Density of states near the Fermi level and work function computed for a set of films that contain tin

The table lists the density of states near the Fermi level and work function of 9 films that contain tin, calculated with r2SCAN+rVV10 in VASP. The structures were not relaxed with the method used here but with PBEsol.

| crystal | crystal structure | film | DOS within 0.2 eV of the Fermi level (states/eV per atom) | work function (eV) |
|---|---|---|---|---|
| Sr2GaSnP2(100) | – | 9 Å, Ga at the surface | 0.24 | 3.1 |
| SrSnP(100) | – | 9 Å, Sn at the surface | 0.31 | 3.5 |
| Sr2CdSnP2(100) | – | 9 Å, Cd at the surface | 0.41 | 3.8 |
| Sr5Al12Sn8(100) | – | 11 Å, Sn at the surface | 0.42 | 3.9 |
| Ti3Sn(001) | Cmcm | 9.4 Å | 1.24 | 4.4 |
| CoSn2(101) | I4/mcm | 8.2 Å | 0.64 | 4.4 |
| Ni6Cu2AuSn3(10-10) | P-3m1 | 3.6 Å | 0.60 | 4.5 |
| MnNi2Sn(110) | Heusler | 6.3 Å | 0.49 | 4.7 |
| Ni2CuSn(010) | Ama2 | 9.2 Å | 0.69 | 4.7 |

The work function and the density of states near the Fermi level tend to rise together across the table. The tendency does not hold for MnNi2Sn(110) and Ti3Sn(001). Although MnNi2Sn(110) has a larger work function, 4.7 eV against 4.4 eV, its density of states near the Fermi level of 0.49 states/eV per atom is lower than the 1.24 states/eV per atom of Ti3Sn(001).